Calculated bulk modulus and mean nearest-neighbour distance for crystals of space group P4/mmm

I calculated the bulk modulus and mean nearest-neighbour distance of 10 crystals of space group P4/mmm with PBEsol, using SIESTA 5.4.2, and collected the results in the following table.

| crystal | bulk modulus (GPa) | mean nearest-neighbour distance (Å) |
|---|---|---|
| Ba2ZrHfO6 | 165 | 2.255 |
| ZnCdSn2O4 | 127 | 2.388 |
| BaSrPCl | 42 | 3.115 |
| BaSrSbCl | 33 | 3.274 |
| BaSrAsCl | 39 | 3.164 |
| YHF2 | 60 | 2.141 |
| BaSrBiCl | 31 | 3.306 |
| InCuTe2 | 65 | 2.900 |
| SrCaSn2O6 | 154 | 2.197 |
| MgZnO2 | 177 | 2.123 |

I found that a larger mean nearest-neighbour distance usually went together with a lower bulk modulus. This did not hold for Ba2ZrHfO6 and YHF2. The mean nearest-neighbour distance of Ba2ZrHfO6 was larger, 2.255 Å against 2.141 Å, yet its bulk modulus was higher, 165 GPa against 60 GPa. For the 4 crystals that contain oxygen, the mean bulk modulus came to 156 GPa, compared with 45 GPa for all the others.